**Calculated values: elastic constant C44 and mean nearest-neighbour distance of crystals of space group P3m1**

Calculations with PBEsol in the unnamed code supplied the elastic constant C44 and mean nearest-neighbour distance of the 8 crystals of space group P3m1 shown in the table. Unlike the other columns, the mean atomic mass derives from the formula rather than from the calculations.

```json
[
  {"crystal": "Cd6TeSe5", "mean atomic mass (u)": 99.74, "C44 (GPa)": 11.89, "mean nearest-neighbour distance (Å)": 2.65},
  {"crystal": "Zn2Hg2TeSe2S", "mean atomic mass (u)": 106.19, "C44 (GPa)": 15.72, "mean nearest-neighbour distance (Å)": 2.49},
  {"crystal": "Zn5CdTe5Se", "mean atomic mass (u)": 96.36, "C44 (GPa)": 17.62, "mean nearest-neighbour distance (Å)": 2.60},
  {"crystal": "GaInAs2", "mean atomic mass (u)": 83.60, "C44 (GPa)": 25.89, "mean nearest-neighbour distance (Å)": 2.50},
  {"crystal": "Y3AlN4", "mean atomic mass (u)": 43.72, "C44 (GPa)": 64.66, "mean nearest-neighbour distance (Å)": 2.11},
  {"crystal": "AlGaCO", "mean atomic mass (u)": 31.18, "C44 (GPa)": 68.73, "mean nearest-neighbour distance (Å)": 1.94},
  {"crystal": "CoNi2W2Si4", "mean atomic mass (u)": 72.93, "C44 (GPa)": 111.17, "mean nearest-neighbour distance (Å)": 2.33},
  {"crystal": "Al4GaB7N12", "mean atomic mass (u)": 17.56, "C44 (GPa)": 139.42, "mean nearest-neighbour distance (Å)": 1.62}
]
```

Crystals with a higher elastic constant C44 generally have a lower mean atomic mass. Zn2Hg2TeSe2S has a higher elastic constant C44 than Cd6TeSe5 (15.72 GPa against 11.89 GPa), yet its mean atomic mass is higher, at 106.19 u against 99.74 u. The mean elastic constant C44 is 15.08 GPa for the 3 crystals that contain selenium and 81.97 GPa for all other crystals in the table. The elastic constant C44 ranges from 11.89 GPa for Cd6TeSe5 to 139.42 GPa for Al4GaB7N12.